Data memo: densities of crystals of three elements

Calculations with PBE in the unnamed code gave the densities shown below for 7 crystals of three elements. Mean atomic mass is derived from the formula, not from the calculations.

\begin{tabular}{lrrr}
\hline
crystal & structure & mean atomic mass (u) & density (g/cm³) \\
\hline
YIn3N4 & P3m1 & 61.17 & 6.1 \\
Ge2SbO & P6/mmm & 70.75 & 5.7 \\
Zr2PbO & P-3m1 & 101.41 & 9.0 \\
Zn4BeO & P-6m2 & 47.76 & 5.5 \\
TiH2Cl & P4/mmm & 21.33 & 2.2 \\
Mg3TeSe2 & P6/mmm & 59.74 & 2.3 \\
BaTlN & Amm2 & 118.57 & 6.2 \\
\hline
\end{tabular}

Zr2PbO has the highest density in the table, 9.0 g/cm³, and TiH2Cl the lowest, 2.2 g/cm³. Most crystals with a higher density also show a higher mean atomic mass. One exception is YIn3N4 against Ge2SbO: YIn3N4 has the higher density (6.1 g/cm³ against 5.7 g/cm³), yet its mean atomic mass is lower (61.17 u against 70.75 u). The heavier atoms of Ge2SbO would raise its density. Its volume per atom of 20.6 Å³, against 16.6 Å³ for YIn3N4, lowers it by more. Density being mean atomic mass divided by volume per atom, Ge2SbO ends up the less dense crystal. Averaged over the 3 crystals that contain oxygen, the density is 6.7 g/cm³. Over the remaining crystals it is 4.2 g/cm³. YIn3N4 and BaTlN have nearly the same density (6.1 g/cm³ and 6.2 g/cm³) but clearly different mean atomic masses (61.17 u and 118.57 u).